The following 6 crystals that contain oxygen are listed with their minimum direct gaps, as calculated with PBEsol in the program CP2K 2026.2. All structures used here had previously been relaxed with PBE+D3(BJ). Unlike the other columns, the mean atomic mass is not calculated but taken from the formula of each crystal.

```
crystal           mean atomic mass (u)  minimum direct gap (eV)
HfO2 (CdI2 type)                    70                    4.954
NbGaO4 (P2/m)                       38                    2.610
MgSnO3 (P4mm)                       38                    1.356
MgHfO3 (P4mm)                       50                    2.422
LuScBr2O2 (P4mm)                    69                    3.750
TaVO5 (P2_1/m)                      45                    2.112
```

On the whole, the minimum direct gap and the mean atomic mass rise together: where the minimum direct gap is larger, the mean atomic mass is mostly higher too. The trend does not hold everywhere. Compared with TaVO5, NbGaO4 has a larger minimum direct gap (2.610 eV against 2.112 eV), but its mean atomic mass is lower (38 u against 45 u).